Here you find 10 crystals that contain rubidium with their volume per atom, bulk modulus and elastic constant C44, each calculated with PBE in VASP.

| crystal | structure | volume per atom (Å³) | bulk modulus (GPa) | C44 (GPa) |
|---|---|---|---|---|
| Cs2Rb2BrCl3 | P4mm | 35.905 | 15 | 4 |
| Cs2Rb2PCl | R-3m | 48.527 | 8 | 5 |
| CsRbZrCl6 | F-43m | 33.114 | 9 | 5 |
| CsRbTiCl6 | F-43m | 31.324 | 10 | 6 |
| Rb2WCl6 | Fm-3m | 29.480 | 11 | 6 |
| CsRbBr2 | R-3m | 46.816 | 11 | 8 |
| CsRbCl2 | R-3m | 40.858 | 13 | 10 |
| CsRbF2 | R-3m | 26.070 | 23 | 13 |
| RbNaTiF6 | F-43m | 17.110 | 30 | 14 |
| RbLiSO4 | P6_3 | 15.692 | 34 | 22 |

Sort the table by elastic constant C44, and the bulk modulus mostly increases along with it. Compare CsRbTiCl6 and Cs2Rb2BrCl3: the elastic constant C44 is 6 GPa for CsRbTiCl6 and 4 GPa for Cs2Rb2BrCl3, while the bulk modulus is 10 GPa and 15 GPa. So CsRbTiCl6 has the higher elastic constant C44 but a lower bulk modulus. Go down the group in CsRbF2 13 GPa, CsRbCl2 10 GPa, CsRbBr2 8 GPa, and the elastic constant C44 decreases each time.

Volumes from PBE tend to come out a little too large, which makes the densities a little too low.